Calculated values of work function and density of states near the Fermi level for films with (0001) faces

Calculations with r2SCAN in the unnamed code were carried out for 7 films with (0001) faces. The resulting work function and density of states near the Fermi level are summarized in the table. The crystal structures had previously been relaxed with PBEsol.

| crystal | crystal structure | film | work function (eV) | DOS within 0.2 eV of the Fermi level (states/eV per atom) |
|---|---|---|---|---|
| Fe6SiSn(0001) | – | 8 Å, Si at the surface | 4.6 | 0.859 |
| Mn3Ni3Sn2(0001) | – | 8 Å, Ni at the surface | 4.7 | 0.539 |
| Fe3Sn(0001) | P6_3/mmc | 4.3 Å | 4.6 | 0.804 |
| GaFe6Sn(0001) | – | 8 Å, Ga at the surface | 4.7 | 0.773 |
| IrRu(0001) | P-3m1 | 8.6 Å | 5.4 | 0.846 |
| HfSn2(0001) | P6_222 | 7.6 Å | 4.0 | 0.755 |
| Fe6GeSn(0001) | – | 8 Å, Ge at the surface | 4.6 | 0.858 |

Values of the density of states near the Fermi level range from 0.539 states/eV per atom for Mn3Ni3Sn2(0001) to 0.859 states/eV per atom for Fe6SiSn(0001). When the crystals are compared by work function, no consistent pattern in the density of states near the Fermi level emerges. The 4 crystals that contain iron have a mean density of states near the Fermi level of 0.824 states/eV per atom, compared with 0.713 states/eV per atom for the remaining crystals.